## Computed Fermi velocity and density of states near the Fermi level for crystals of space group I4/mmm

The table below lists Fermi velocity and density of states near the Fermi level for 11 crystals of space group I4/mmm, calculated with r2SCAN in VASP 6.6.1. Before these calculations, all crystal structures were relaxed with PBEsol. Unlike the other columns, mean atomic mass follows from the formula and was not calculated.

```
crystal  mean atomic mass (u)  mean Fermi velocity (×10⁵ m/s)  DOS within 0.2 eV of the Fermi level (states/eV per atom)
VAl3                       33                             2.0                                                       0.21
CdAg2                     109                            14.2                                                       0.27
Cu2Pt                     107                             8.7                                                       0.33
YAu2                      161                             6.8                                                       0.34
TaMo2                     124                             8.5                                                       0.39
WAs2                      111                             5.8                                                       0.61
MoAs2                      82                             5.5                                                       0.62
Ti2Co                      52                             3.5                                                       0.74
Co2Ni                      59                             3.8                                                       0.82
Fe2CoNi                    57                             3.3                                                       0.92
CoNi3                      59                             2.8                                                       1.15
```

Mean atomic mass tends to follow Fermi velocity: the entries with a higher Fermi velocity mostly show a higher mean atomic mass. CdAg2 goes against this: its Fermi velocity is higher than that of YAu2 (14.2 ×10⁵ m/s against 6.8 ×10⁵ m/s), yet its mean atomic mass is lower (109 u against 161 u). Another case of this kind concerns Cu2Pt and WAs2. Of the two, Cu2Pt has the higher Fermi velocity, 8.7 ×10⁵ m/s as opposed to 5.8 ×10⁵ m/s, whereas its mean atomic mass is lower: 107 u against 111 u for WAs2. Mean Fermi velocity: 3.3 ×10⁵ m/s for the 4 crystals that contain cobalt, 7.4 ×10⁵ m/s for the remaining ones.